Films that contain oxygen: ionisation energy, mean nearest-neighbour distance and surface energy

Calculated quantities: ionisation energy, mean nearest-neighbour distance and surface energy. Set: 10 films that contain oxygen. Method: PBEsol+D3. Program: SIESTA 5.4.2.

| crystal | crystal structure | film | ionisation energy (eV) | mean nearest-neighbour distance (Å) | surface energy (J/m²) |
|---|---|---|---|---|---|
| La2O3(10-11) | P-3m1 | 8.9 Å | 2.074 | 2.282 | 1.61 |
| LaAuO2(11-20) | R-3m | 7.8 Å | 4.009 | 2.073 | 1.10 |
| K2Zn6O7(100) | P4_2/mnm | 10.8 Å | 5.162 | 2.015 | 1.13 |
| Zn2CdO3(110) | Cmc2_1 | 10.1 Å | 5.783 | 1.969 | 1.43 |
| In2O3(0001) | R-3c | 4.8 Å | 5.798 | 2.049 | 1.50 |
| ZnO(110) | zinc blende | 8.1 Å | 5.823 | 1.921 | 1.60 |
| CdO(11-20) | wurtzite | 3.6 Å | 6.124 | 2.111 | 1.10 |
| Si2N2O(010) | Cmc2_1 | 8.3 Å | 6.635 | 1.658 | 2.50 |
| In2Ge2O7(110) | C2/m | 10.6 Å | 7.335 | 1.850 | 1.14 |
| GeO2(0001) | P3_121 | 5.6 Å | 8.069 | 1.722 | 1.89 |

Crystals with a larger mean nearest-neighbour distance mostly have a lower ionisation energy. The tendency does not hold for CdO(11-20) compared with K2Zn6O7(100). Although the mean nearest-neighbour distance of CdO(11-20) is larger (2.111 Å against 2.015 Å), its ionisation energy, 6.124 eV, is higher than the 5.162 eV of K2Zn6O7(100).